Elastic constant C12, maximum zone-centre phonon frequency without LO shift, elastic constant C44 and linear thermal expansion coefficient at 300 K: results for crystals of four elements

Here are the calculated elastic constant C12, maximum zone-centre phonon frequency without LO shift, elastic constant C44 and linear thermal expansion coefficient at 300 K of 9 crystals of four elements. Method: PBEsol, run in VASP 6.6.1.

```
crystal,C12 (GPa),"max. phonon at Γ, no LO shift (cm⁻¹)",C44 (GPa),linear thermal expansion at 300 K (×10⁻⁶/K)
YScInN3 (P3m1),113.34,587.42,89.7,9.2
Al2GaAsN2 (I-4m2),90.29,590.27,79.1,3.2
GaBPN (P3m1),79.39,884.02,85.1,3.7
Cu2ZnSnS4 (I-42m),68.47,342.69,42.1,7.9
AlBSbN (R3m),64.08,817.24,35.6,5.1
MgZn2TeS2 (P3m1),42.86,339.70,20.2,6.6
GaTlAsP (R3m),39.17,331.39,28.8,6.5
Cs2NaScF6 (Fm-3m),27.83,480.59,23.7,30.5
AlIn2Sb2As (I-4m2),23.50,315.67,32.4,4.8
```

The elastic constant C44 and the elastic constant C12 mostly go together: a higher elastic constant C44 usually means a higher elastic constant C12. Not all crystals follow this. AlIn2Sb2As has a higher elastic constant C44 than MgZn2TeS2, 32.4 GPa against 20.2 GPa. Its elastic constant C12, 23.50 GPa, is still lower than the 42.86 GPa of MgZn2TeS2. In elastic constant C44, MgZn2TeS2 sits at the bottom with 20.2 GPa. YScInN3 sits at the top with 89.7 GPa.